The following table gives mean nearest-neighbour distance, formation energy and density for 13 crystals that contain selenium. These are calculated values, obtained with GPAW at the PBE level. Unlike the other columns, the mean atomic mass is fixed by the formula and not calculated.

```
crystal      structure  mean atomic mass (u)  mean nearest-neighbour distance (Å)  formation energy (eV/atom)  density (g/cm³)
Mg2SeS           F-43m                 39.91                               2.5050                      −1.337            2.660
Mg3Se2S           P3m1                 43.82                               2.5263                      −1.308            2.847
ZnSn2SeS2         P3m1                 74.32                               2.5569                      −0.431            3.922
Y4Sb2Se3         P-43m                 92.90                               2.8931                      −1.011            4.232
Ge2SeS            Pmm2                 64.07                               2.5852                      −0.226            4.797
Zn5PbSe3S3        P3m1                 72.27                               2.4465                      −0.654            5.002
In2CuAgSe4        Aem2                 89.62                               2.5043                      −0.404            5.465
InCuSe2           Amm2                 84.08                               2.5076                      −0.389            5.476
Zn2Hg2TeSe3       Fmm2                112.06                               2.5765                      −0.419            6.559
BaHg2SnSe4        I222                121.64                               2.7334                      −0.709            6.561
Cd2TeSe         P4/mmm                107.85                               2.9618                      −0.348            6.873
TlNi2Se2        I4/mmm                 95.94                               2.5829                      −0.252            7.752
Pt3Sb2Se2        I2_13                140.96                               2.5483                      −0.304           10.777
```

- On the whole, crystals with a higher density also have a higher mean atomic mass.
- This does not hold for every pair. Ge2SeS has the higher density (4.797 g/cm³ against 3.922 g/cm³ for ZnSn2SeS2), yet its mean atomic mass is lower: 64.07 u against 74.32 u.
- ZnSn2SeS2 has heavier atoms than Ge2SeS yet the lower density. This is due to its larger volume per atom, 31.462 Å³ as opposed to 22.179 Å³.
- Another exception concerns Zn5PbSe3S3 and Y4Sb2Se3. Although Zn5PbSe3S3 has the higher density of the two, 5.002 g/cm³ as opposed to 4.232 g/cm³, its mean atomic mass of 72.27 u is lower than the 92.90 u found for Y4Sb2Se3.
- For Y4Sb2Se3, the volume per atom is 36.448 Å³, against 23.990 Å³ for Zn5PbSe3S3. That is why Y4Sb2Se3 is the less dense crystal, even though its atoms are heavier.
- Splitting the table, the 5 crystals that contain sulfur give a mean density of 3.846 g/cm³ and the others 6.712 g/cm³.